This table covers 15 crystals of space group P6_3/mmc. Their longitudinal speed of sound, Poisson's ratio and elastic constant C44 were calculated with SevenNet-0 using SevenNet.

| crystal | longitudinal speed of sound (km/s) | Poisson's ratio | C44 (GPa) |
|---|---|---|---|
| BaTiTe3 | 2.40 | 0.446 | 2 |
| InTlS2 | 3.16 | 0.325 | 14 |
| Pb3BPO3 | 3.31 | 0.345 | 16 |
| Zn3Al | 3.56 | 0.400 | 8 |
| Ni2AuSn3 | 3.62 | 0.389 | 32 |
| LiTaO2 | 5.04 | 0.345 | 42 |
| KLaO2 | 5.60 | 0.360 | 12 |
| Zn2In2O5 | 5.63 | 0.365 | 38 |
| V2Mo | 5.73 | 0.443 | 35 |
| Ni2Mo | 5.84 | 0.370 | 49 |
| Zn2Ga2O5 | 6.17 | 0.367 | 46 |
| Al | 6.34 | 0.369 | 22 |
| Zn2Al2O5 | 7.20 | 0.354 | 54 |
| Nb3Al3C5 | 7.85 | 0.289 | 101 |
| Ti3Al3C5 | 9.46 | 0.255 | 119 |

In this set the longitudinal speed of sound is highest for Ti3Al3C5 (9.46 km/s) and lowest for BaTiTe3 (2.40 km/s). The longitudinal speed of sound and the elastic constant C44 mostly rise together in this table. Al runs against this tendency: its longitudinal speed of sound of 6.34 km/s is higher than that of LiTaO2 (5.04 km/s), yet its elastic constant C44, 22 GPa, is lower than the 42 GPa of LiTaO2. A further exception is Zn3Al: its longitudinal speed of sound of 3.56 km/s is higher than the 3.16 km/s of InTlS2, yet its elastic constant C44 of 8 GPa is lower than that of InTlS2 (14 GPa). Replacing one element by the next in its group lowers the longitudinal speed of sound at each step: Zn2Al2O5 7.20 km/s, Zn2Ga2O5 6.17 km/s, Zn2In2O5 5.63 km/s.